We begin with a table of 6 crystals of space group P6_3/mmc that contain manganese, giving the density and lattice parameter a of each as calculated with LDA in the program CP2K 2026.2.

| crystal | density (g/cm³) | a (Å) |
|---|---|---|
| MnCoSi | 7.4 | 3.89 |
| MnCoGe | 9.1 | 3.98 |
| MnAs | 5.8 | 4.20 |
| MnCoSn | 9.4 | 4.26 |
| TiMn2 | 7.4 | 4.63 |
| ZrMn2 | 8.3 | 4.81 |

No crystal in the table exceeds the lattice parameter a of ZrMn2, which is 4.81 Å, and none falls below that of MnCoSi, which is 3.89 Å. The lattice parameter a does not follow the density in any obvious way here. Consider the crystals that differ only in one element taken from the same group: MnCoSi 3.89 Å, MnCoGe 3.98 Å, MnCoSn 4.26 Å. The lattice parameter a rises at each step down the group.